### Minimum direct gap and density of crystals that contain iron

Here we give the minimum direct gap and density for 8 crystals that contain iron. These are calculated values, obtained with PBE in GPAW.

| crystal | structure | minimum direct gap (eV) | density (g/cm³) |
|---|---|---|---|
| SrMgFeH6 | F-43m | 1.535 | 3.378 |
| FeSi | P2_13 | 0.168 | 6.272 |
| Cs2CdFeC6N6 | Fm-3m | 4.076 | 3.114 |
| Fe2SbAsS2 | Pc | 0.752 | 6.568 |
| Ga3Fe | P4_2/mnm | 0.662 | 6.780 |
| Ca2FeH6 | Fm-3m | 1.439 | 2.718 |
| FeF2 | P4_2/mnm | 0.398 | 4.134 |
| MgFePbH6 | F-43m | 0.771 | 5.704 |

Of all the crystals in the table, Ga3Fe has the highest density (6.780 g/cm³) and Ca2FeH6 has the lowest density (2.718 g/cm³). Where the minimum direct gap is larger, the density is usually lower. Compare Fe2SbAsS2 and FeF2. The minimum direct gap of Fe2SbAsS2 (0.752 eV) is larger than that of FeF2 (0.398 eV), but the density of Fe2SbAsS2 (6.568 g/cm³) is higher than that of FeF2 (4.134 g/cm³). Ga3Fe and FeSi also go against the tendency: Ga3Fe has the larger minimum direct gap (0.662 eV against 0.168 eV), yet its density is higher than that of FeSi (6.780 g/cm³ against 6.272 g/cm³). Some of the crystals considered here exist only on paper, and calculations like these do not show which of them can be made.